The maximum zone-centre phonon frequency without LO shift and transverse speed of sound of 12 crystals of three elements appear in the table that follows. They come from calculations with SevenNet-l3i5, carried out in SevenNet. The mean atomic mass listed here is fixed by the formula and is not part of the computed data.

```
crystal,mean atomic mass (u),"max. phonon at Γ, no LO shift (cm⁻¹)",transverse speed of sound (km/s)
Fe2NiIr (P2/m),90.65,265.5,2.552
ZrW3Si5 (Cm),87.02,454.9,2.460
FePdSn2 (P6/mmm),99.92,247.8,1.807
ScIn5N6 (R3),58.59,550.4,2.746
Ti2AlCu (Pmmm),46.57,352.9,2.718
Ti3MoN2 (Imm2),44.59,597.5,3.839
WMo3Si8 (C2/m),58.03,468.5,3.663
Si2As2O (Cmc2_1),44.40,786.5,2.527
Ba2AlAs (Amm2),94.14,210.1,1.798
TiAlP2 (P-4m2),34.20,376.8,3.078
ScAl3O6 (Cm),22.19,778.5,4.822
Ge3Sn3N8 (P-6),49.01,798.4,3.070
```

The transverse speed of sound is highest for ScAl3O6 (4.822 km/s) and lowest for Ba2AlAs (1.798 km/s). The transverse speed of sound and the mean atomic mass broadly move in opposite directions: the crystals with a higher transverse speed of sound are, for the most part, those with a lower mean atomic mass. Compare WMo3Si8 with Si2As2O. The transverse speed of sound of WMo3Si8 is higher (3.663 km/s against 2.527 km/s), while its mean atomic mass is higher (58.03 u against 44.40 u). Fe2NiIr and Si2As2O have almost the same transverse speed of sound, 2.552 km/s and 2.527 km/s, but clearly different mean atomic masses: 90.65 u and 44.40 u.